This table gathers calculated band gap, ionisation energy and mean nearest-neighbour distance for 12 films that contain gallium. The calculations were done in VASP 6.6.1 with PBEsol.

```json
[
  {"crystal": "Al2GaP3(100)", "crystal structure": "Imm2", "film": "3.9 Å", "band gap (eV)": 2.1, "ionisation energy (eV)": 5.89, "mean nearest-neighbour distance (Å)": 2.29},
  {"crystal": "LiGaO2(001)", "crystal structure": "P4_12_12", "film": "9.6 Å", "band gap (eV)": 2.7, "ionisation energy (eV)": 6.38, "mean nearest-neighbour distance (Å)": 1.83},
  {"crystal": "GaAlP2(11-20)", "crystal structure": "R3m", "film": "7.7 Å", "band gap (eV)": 1.2, "ionisation energy (eV)": 5.58, "mean nearest-neighbour distance (Å)": 2.33},
  {"crystal": "AlGaInN3(11-20)", "crystal structure": "P3m1", "film": "8.1 Å", "band gap (eV)": 1.0, "ionisation energy (eV)": 5.31, "mean nearest-neighbour distance (Å)": 1.91},
  {"crystal": "Ga2InAsP2(010)", "crystal structure": "Cm", "film": "4.0 Å", "band gap (eV)": 1.7, "ionisation energy (eV)": 5.39, "mean nearest-neighbour distance (Å)": 2.35},
  {"crystal": "Y2Al3Ga5N10(110)", "crystal structure": "–", "film": "10 Å, Y at the surface", "band gap (eV)": 0.4, "ionisation energy (eV)": 4.71, "mean nearest-neighbour distance (Å)": 2.04},
  {"crystal": "GaIn4As4P(100)", "crystal structure": "I-4m2", "film": "6.3 Å", "band gap (eV)": 0.2, "ionisation energy (eV)": 4.92, "mean nearest-neighbour distance (Å)": 2.56},
  {"crystal": "AlGaS3(001)", "crystal structure": "C2/m", "film": "6.8 Å", "band gap (eV)": 1.9, "ionisation energy (eV)": 6.67, "mean nearest-neighbour distance (Å)": 2.24},
  {"crystal": "AlGa2Sb2As(11-20)", "crystal structure": "P3m1", "film": "8.5 Å", "band gap (eV)": 0.7, "ionisation energy (eV)": 4.78, "mean nearest-neighbour distance (Å)": 2.55},
  {"crystal": "Ga2SbP(11-20)", "crystal structure": "P3m1", "film": "8.1 Å", "band gap (eV)": 1.0, "ionisation energy (eV)": 4.97, "mean nearest-neighbour distance (Å)": 2.40},
  {"crystal": "Ga4Sb3As(010)", "crystal structure": "Cm", "film": "4.3 Å", "band gap (eV)": 1.0, "ionisation energy (eV)": 4.92, "mean nearest-neighbour distance (Å)": 2.51},
  {"crystal": "Al4GaP5(100)", "crystal structure": "Imm2", "film": "5.8 Å", "band gap (eV)": 0.3, "ionisation energy (eV)": 5.57, "mean nearest-neighbour distance (Å)": 2.34}
]
```

As a rule of thumb for this table, the ionisation energy is higher in crystals whose band gap is larger. The tendency does not hold everywhere. Compare Ga4Sb3As(010) and Al4GaP5(100): the band gap is 1.0 eV for Ga4Sb3As(010) and 0.3 eV for Al4GaP5(100), while the ionisation energy is 4.92 eV for Ga4Sb3As(010) and 5.57 eV for Al4GaP5(100), so the ionisation energy of Ga4Sb3As(010) is lower. Averaged over the 3 crystals that contain antimony, the ionisation energy is 4.89 eV. For the rest it is 5.60 eV.